Below are the density and volume per atom for 8 crystals that contain antimony, calculated with PBE as implemented in the unnamed plane-wave code. As is usual for PBE, the volumes are likely slightly too large and the densities therefore slightly too low.

| crystal | density (g/cm³) | volume per atom (Å³) |
|---|---|---|
| MoSb3 (Cu3Au type) | 8.3 | 23.20 |
| SbSe (R-3m) | 6.4 | 25.91 |
| In3Sb2 (R-3m) | 6.6 | 29.48 |
| In4SbAs3 (P-4m2) | 5.4 | 31.25 |
| Sn2Sb2Te (P6/mmm) | 6.2 | 32.59 |
| Sb3S2 (R3m) | 4.3 | 32.81 |
| In2Sb3 (Pm-3m) | 5.4 | 36.62 |
| BiSbTe2S (P4/mmm) | 4.9 | 41.82 |

There is a general tendency for the volume per atom to be smaller where the density is higher, with some exceptions. This does not hold for In3Sb2 and SbSe: the density of In3Sb2 is higher (6.6 g/cm³ compared with 6.4 g/cm³), but its volume per atom is larger, 29.48 Å³ against 25.91 Å³. BiSbTe2S has the largest volume per atom in the table at 41.82 Å³, while MoSb3 has the smallest at 23.20 Å³.